Below are 7 crystals that contain aluminium with their volume per atom and density, all calculated with PBEsol using GPAW 26.7.0.

| crystal | structure | volume per atom (Å³) | density (g/cm³) |
|---|---|---|---|
| Al7Ir | Cmmm | 15.144 | 5.2 |
| AlGa3P4 | P-43m | 20.596 | 3.6 |
| Al3CoCu2 | Fmm2 | 13.363 | 5.5 |
| Ta3Al2SiC5 | P1 | 10.968 | 9.4 |
| Cr2Al | I4/mmm | 12.246 | 5.9 |
| AlFe | P2_13 | 12.444 | 5.5 |
| Al6Co5Rh | P4/mmm | 11.674 | 6.6 |

As a tendency, the volume per atom is smaller where the density is higher. Of these, AlGa3P4 has the largest volume per atom (20.596 Å³) and Ta3Al2SiC5 the smallest volume per atom (10.968 Å³).